### Crystals of four elements: densities of states near the Fermi level

Listed below are 13 crystals of four elements together with their densities of states near the Fermi level. These values were obtained from calculations with PBEsol performed in Elk 10.4.9. These calculations were performed on structures relaxed in advance with r2SCAN. The mean atomic mass given in the table was not a result of the calculations but followed directly from the chemical formula.

| crystal | DOS within 0.2 eV of the Fermi level (states/eV per atom) | mean atomic mass (u) |
|---|---|---|
| Ti3CoPd2Ge3 (Amm2) | 0.825 | 70.4 |
| CuRuWMo (Pmm2) | 0.754 | 111.1 |
| NbCrAlC (P-6m2) | 0.669 | 46.0 |
| TiTaSiGe (Pmm2) | 0.538 | 82.4 |
| Ta2WMoP4 (Pmm2) | 0.443 | 95.7 |
| TaCr2WP4 (Amm2) | 0.432 | 74.1 |
| HfNbW2Si4 (Pmm2) | 0.430 | 93.9 |
| ZrHfSiGe (Pmmm) | 0.414 | 92.6 |
| TaNb2CN2 (P-6m2) | 0.409 | 67.8 |
| Al4NiPt2Ir (Cmmm) | 0.351 | 93.6 |
| LiZnAuSn (F-43m) | 0.247 | 97.0 |
| TaW2Si3Ge3 (I4mm) | 0.238 | 94.5 |
| InBSbN (P3m1) | 0.139 | 65.3 |

Of the crystals in the table, Ti3CoPd2Ge3 had the highest density of states near the Fermi level, at 0.825 states/eV per atom, and InBSbN the lowest, at 0.139 states/eV per atom. Within this set of crystals, the mean atomic mass and the density of states near the Fermi level showed no clear connection.